## Computed mean nearest-neighbour distance, minimum optical phonon frequency and band gap of crystals of space group Pnma

The table below lists the mean nearest-neighbour distance, minimum optical phonon frequency and band gap of 7 crystals of space group Pnma, all calculated with r2SCAN in the unnamed plane-wave code.

\begin{tabular}{lrrr}
\hline
crystal & mean nearest-neighbour distance (Å) & min. optical phonon at Γ (cm⁻¹) & band gap (eV) \\
\hline
CsGeBr3 & 2.8940 & -83.45 & 2.89 \\
ThS2 & 2.8509 & 44.31 & 1.41 \\
PtSi & 2.4172 & -28.63 & 0.00 \\
CuAsS2 & 2.2337 & 36.11 & 0.39 \\
LaScO3 & 2.1567 & 91.58 & 4.50 \\
HfO2 & 2.1375 & 83.11 & 3.98 \\
LaBO3 & 1.5865 & 101.69 & 5.26 \\
\hline
\end{tabular}

- Among the crystals listed, LaBO3 has the highest minimum optical phonon frequency, at 101.69 cm⁻¹, while CsGeBr3 has the lowest, at -83.45 cm⁻¹.
- In general, the minimum optical phonon frequency falls as the mean nearest-neighbour distance rises, though not in every case.
- ThS2 and PtSi run counter to this tendency. ThS2 has the larger mean nearest-neighbour distance of the two, 2.8509 Å against 2.4172 Å, but a higher minimum optical phonon frequency, 44.31 cm⁻¹ against -28.63 cm⁻¹.

Any negative frequency listed in the table above represents an imaginary mode. Its presence means that the structure, as given, is not stable.